# Densities of states near the Fermi level of crystals that contain selenium

This table lists the densities of states near the Fermi level of 10 crystals that contain selenium, which I calculated with PBE in CP2K 2026.2. All structures come from an earlier relaxation with rVV10, and I used them as they were. The mean atomic mass is not a result of the calculations. It follows directly from each formula.

| crystal | mean atomic mass (u) | DOS within 0.2 eV of the Fermi level (states/eV per atom) |
|---|---|---|
| TiSe2 (P-3m1) | 69 | 0.285 |
| Ti2MoSe2S4 (P3m1) | 53 | 0.331 |
| CuGeSe2 (P4mm) | 74 | 0.339 |
| Ti2NbSe2S4 (P3m1) | 53 | 0.379 |
| MoSnSe3S (P3m1) | 81 | 0.383 |
| GePbSe3 (P3m1) | 103 | 0.419 |
| CrSe2 (P-3m1) | 70 | 0.582 |
| CdGeSe3 (R3m) | 84 | 0.614 |
| NbSe2 (P-3m1) | 84 | 0.643 |
| ReMoSe4 (P-6m2) | 100 | 0.678 |

I find the highest density of states near the Fermi level for ReMoSe4 (0.678 states/eV per atom) and the lowest density of states near the Fermi level for TiSe2 (0.285 states/eV per atom). Most crystals with a higher density of states near the Fermi level also come out with a higher mean atomic mass. NbSe2 has a higher density of states near the Fermi level than GePbSe3 (0.643 states/eV per atom against 0.419 states/eV per atom), yet its mean atomic mass is lower (84 u against 103 u). Of the crystals in the table, 3 contain titanium. Their mean density of states near the Fermi level is 0.332 states/eV per atom, while the others average 0.523 states/eV per atom.